Maximum shift of a host atom and outward shift of the neighbours: values for point defects in crystals that contain zirconium

Calculations with PBE in the unnamed plane-wave code supplied the maximum shift of a host atom and outward shift of the neighbours shown below for 16 point defects in crystals that contain zirconium.

```
crystal,crystal structure,defect,max. shift of a host atom (Å),mean outward shift of neighbours (Å)
ZrSnC2,P3m1,"Sn vacancy (site 3 of 4), cell of 47 atoms",2.01,1.531
LiZr4CuS8,F-43m,"S vacancy (next to 1 Li and 3 Zr), cell of 27 atoms",1.71,0.735
ZrSeS,–,"Se vacancy (site 2 of 3), sheet, cell of 23 atoms",0.39,0.386
ZrHfTe2S2,–,"Te vacancy (next to 1 Hf and 2 Zr), sheet, cell of 35 atoms",0.35,0.341
ZrO2,Pca2_1,"Zr vacancy, cell of 23 atoms",0.89,0.267
ZrHfBe10,P6/mmm,"Hf-on-Be antisite (site 2 of 3), cell of 36 atoms",0.20,0.199
Zr2HfSiO8,Cmmm,"Hf vacancy, cell of 47 atoms",0.31,0.173
Zr5C2N3,R-3m,"Zr vacancy (site 3 of 3), cell of 39 atoms",0.12,0.117
ZrHf3N4,Imm2,"Hf vacancy (site 1 of 2), cell of 39 atoms",0.12,0.110
Zr3TiN2,Amm2,"N vacancy (next to 2 Ti and 4 Zr), cell of 23 atoms",0.14,0.059
YZrCl2,–,"Cl vacancy (next to 3 Y), sheet, cell of 35 atoms",0.06,0.040
ZrHfTi2O8,Pmm2,"O vacancy (site 5 of 8), cell of 23 atoms",0.07,0.037
ZrHf,WC type,"Hf-on-Zr antisite, cell of 36 atoms",0.01,-0.009
ZrHf3C4,Pmmm,"Hf-on-Zr antisite, cell of 32 atoms",0.01,-0.011
ZrHf2CN2,P3m1,"Hf-on-Zr antisite, cell of 24 atoms",0.02,-0.019
Zr3Te2S,R32,"Te vacancy, cell of 23 atoms",0.10,-0.073
```

On the whole, the maximum shift of a host atom is larger where the outward shift of the neighbours is larger. One exception is the Hf-on-Zr antisite in ZrHf: its outward shift of the neighbours of −0.009 Å is larger than the −0.073 Å of the Te vacancy in Zr3Te2S, but its maximum shift of a host atom, 0.01 Å, is smaller than that of the Te vacancy in Zr3Te2S, 0.10 Å. At one end of the range stands the Sn vacancy in ZrSnC2, with an outward shift of the neighbours of 1.531 Å. At the other stands the Te vacancy in Zr3Te2S, with −0.073 Å.